### Crystals of space group P4mm and their formation energy, mean nearest-neighbour distance, density and density of states near the Fermi level

Here you find calculated formation energy, mean nearest-neighbour distance, density and density of states near the Fermi level for 10 crystals of space group P4mm. The method is PBE, and the program is VASP 6.6.1.

```
crystal	formation energy (eV/atom)	mean nearest-neighbour distance (Å)	density (g/cm³)	DOS within 0.2 eV of the Fermi level (states/eV per atom)
Li3Mn2Zn3	0.10	2.66	4.5	0.627
Zn2CdSbP	0.07	2.66	5.6	0.365
Mn2Fe3Ni4Pd	-0.02	2.53	8.4	0.782
Mn3CoNiPd	-0.08	2.55	8.2	0.483
La3Ti3Al2C2	-0.19	2.36	5.2	0.786
AlPt2Ir2As	-0.23	2.44	15.2	0.688
SrZrGa4Pd4	-0.61	2.63	7.8	0.590
CoAsO3	-0.70	1.90	5.6	0.462
LaCeTa2S2	-0.74	2.76	8.1	1.244
BaSrZrNbO6	-3.05	2.23	5.9	0.233
```

The density does not tell you much about the density of states near the Fermi level here. We see no clear trend. AlPt2Ir2As has the highest density in the table, with 15.2 g/cm³. Li3Mn2Zn3 has the lowest density, with 4.5 g/cm³. Similar density does not mean similar density of states near the Fermi level. Mn3CoNiPd has 8.2 g/cm³ and LaCeTa2S2 has 8.1 g/cm³. But the density of states near the Fermi level is 0.483 states/eV per atom for Mn3CoNiPd and 1.244 states/eV per atom for LaCeTa2S2.